We run VASP 6.6.1 with PBEsol on 19 nitrogen interstitials and report their calculated density of states near the Fermi level and maximum shift of a host atom in the table.

| crystal | crystal structure | defect | DOS within 0.4 eV of the Fermi level (states/eV per atom) | max. shift of a host atom (Å) |
|---|---|---|---|---|
| TaAs | WC type | N interstitial, cell of 37 atoms | 0.2 | 0.090 |
| Rh | fcc | N interstitial, cell of 28 atoms | 1.3 | 0.098 |
| V2AlC | P6_3/mmc | N interstitial, cell of 33 atoms | 0.5 | 0.157 |
| ZrHf2CN2 | P3m1 | N interstitial, cell of 25 atoms | 0.2 | 0.181 |
| TaNbC2 | R-3m | N interstitial, cell of 29 atoms | 0.3 | 0.210 |
| TiNbCN | R3m | N interstitial, cell of 29 atoms | 0.3 | 0.212 |
| WSi2 | I4/mmm | N interstitial, −1.2% biaxial strain in the (001) plane, cell of 28 atoms | 0.2 | 0.218 |
| ZrHf5N6 | P2/m | N interstitial, cell of 25 atoms | 0.2 | 0.280 |
| Na3In | I4/mmm | N interstitial, cell of 33 atoms | 0.5 | 0.389 |
| ZrCu5 | F-43m | N interstitial, cell of 25 atoms | 0.4 | 0.399 |
| ScN | rock salt | N interstitial, cell of 33 atoms | 0.2 | 0.599 |
| GaBSbN | P3m1 | N interstitial, cell of 37 atoms | 0.2 | 0.620 |
| La4B2N5 | C2/m | N interstitial, cell of 34 atoms | 0.1 | 0.630 |
| MoN | WC type | N interstitial, cell of 37 atoms | 0.5 | 0.641 |
| Ta2Nb3WC3N3 | P31m | N interstitial, cell of 37 atoms | 0.3 | 0.646 |
| ZrHfN2 | P-6m2 | N interstitial, cell of 37 atoms | 0.2 | 0.656 |
| HfTi2N3 | I4/mmm | N interstitial, cell of 31 atoms | 0.3 | 0.658 |
| Sb | R-3m | N interstitial, −2% biaxial strain in the (0001) plane, cell of 33 atoms | 0.3 | 0.669 |
| TiIrO4 | Cmmm | N interstitial, cell of 25 atoms | 0.3 | 0.901 |

In this table, the maximum shift of a host atom and the density of states near the Fermi level show no clear relation.